## The effective electron mass, band gap and formation energy of crystals that contain tellurium from calculation

Here we turn to 18 crystals that contain tellurium. Their effective electron mass, band gap and formation energy, as listed in the table, come from calculations with PBEsol performed in Quantum ESPRESSO 7.5.

| crystal | structure | electron mass (mₑ) | band gap (eV) | formation energy (eV/atom) |
|---|---|---|---|---|
| ZnCd2Te2Se | P3m1 | 0.051 | 0.32 | −0.421 |
| Ga4Tl4TeSe2S5 | Pm | 0.317 | 0.36 | −0.542 |
| PbPTe3 | P2_1/c | 0.309 | 0.40 | −0.072 |
| WTeO6 | P4mm | 0.307 | 0.42 | −1.431 |
| Mg3Cd2Te2Se3 | R3m | 0.124 | 0.51 | −0.810 |
| Mg2HgTe3 | P3m1 | 0.062 | 0.54 | −0.581 |
| Cd5Te4Se | I-4 | 0.050 | 0.55 | −0.402 |
| Mg2Zn4Te3Se3 | P3m1 | 0.125 | 0.63 | −0.647 |
| Cd12TeSeS10 | P1 | 0.098 | 0.67 | −0.588 |
| Li3VTe3S | R3m | 1.643 | 0.70 | −0.683 |
| MoTeO6 | I4/m | 0.329 | 0.73 | −1.308 |
| MgZnCd3Te5 | R3m | 0.083 | 0.84 | −0.450 |
| MgZn2CdTe4 | Pm | 0.092 | 1.01 | −0.472 |
| RbKTe | half-Heusler | 0.294 | 2.02 | −0.985 |
| V2Te2O9 | Fdd2 | 8.519 | 2.13 | −1.716 |
| Na3CaYTe4 | P-43m | 0.836 | 2.16 | −0.943 |
| LiLaTe2O8 | I-4 | 0.480 | 2.20 | −1.586 |
| Mg5Te4Se | I-4 | 0.168 | 2.29 | −0.894 |

Crystals with a larger effective electron mass tend to have a lower formation energy. The tendency is not without exceptions. Thus PbPTe3 has a larger effective electron mass than Mg2HgTe3 (0.309 mₑ against 0.062 mₑ), yet its formation energy is higher: −0.072 eV/atom compared with −0.581 eV/atom. No crystal in the table exceeds PbPTe3 in formation energy (−0.072 eV/atom), and none falls below V2Te2O9 (−1.716 eV/atom).